# Lattice parameter c, electron mean free path at 300 K and density of states near the Fermi level of crystals of the NiAs type

The table lists the lattice parameter c, electron mean free path at 300 K and density of states near the Fermi level of 15 crystals of the NiAs type. All values were calculated with PBEsol in the unnamed code.

| crystal | c (Å) | electron mean free path at 300 K (nm) | DOS within 0.2 eV of the Fermi level (states/eV per atom) |
|---|---|---|---|
| NiSb | 5.07 | 12 | 0.5 |
| TiAs | 6.08 | 4 | 0.8 |
| PdSb | 5.57 | 8 | 0.5 |
| VP | 6.25 | 5 | 0.6 |
| TiP | 5.97 | 4 | 0.7 |
| TaP | 6.70 | 8 | 0.3 |
| NbRh | 5.35 | 3 | 0.8 |
| PtSn | 5.43 | 14 | 0.4 |
| LaTe | 7.99 | 6 | 0.7 |
| PtSb | 5.47 | 7 | 0.4 |
| TiAl | 9.20 | 3 | 1.2 |
| WP | 6.44 | 6 | 0.4 |
| NbC | 5.30 | 3 | 0.5 |
| NbN | 5.51 | 15 | 0.2 |
| HfS | 7.00 | 10 | 0.3 |

The density of states near the Fermi level and the electron mean free path at 300 K tend to move in opposite directions. A higher density of states near the Fermi level mostly goes with a shorter electron mean free path at 300 K. LaTe is an exception. Its density of states near the Fermi level is higher than that of NbC (0.7 states/eV per atom against 0.5 states/eV per atom). But its electron mean free path at 300 K is longer: 6 nm against 3 nm. Mean electron mean free path at 300 K of the 3 crystals that contain titanium: 4 nm. Mean electron mean free path at 300 K of the others: 8 nm.